# Crystals that contain strontium: volume per atom and formation energy

Below are 10 crystals that contain strontium with their volume per atom and formation energy. All values come from PET-OMat-S calculations run in UPET 0.3.1.

| crystal | structure | volume per atom (Å³) | formation energy (eV/atom) |
|---|---|---|---|
| SrZn2As2 | P4/nmm | 21.923 | -0.489 |
| BaSrIn4Sb4 | P-3m1 | 36.041 | -0.477 |
| SrS3 | Aea2 | 25.816 | -1.029 |
| Sr2HgP2 | Ibam | 27.922 | -0.736 |
| SrHf5 | P2/m | 25.229 | 0.348 |
| Sr3AsN | Pnma | 26.895 | -0.921 |
| BaSr7Zn4S12 | Pm | 24.524 | -1.670 |
| SrGaSiH | P3m1 | 18.947 | -0.419 |
| SrGa2 | P6/mmm | 26.364 | -0.496 |
| SrMg2 | P6_3/mmc | 31.062 | -0.099 |

The volume per atom varies without a clear pattern when the crystals are ordered by formation energy.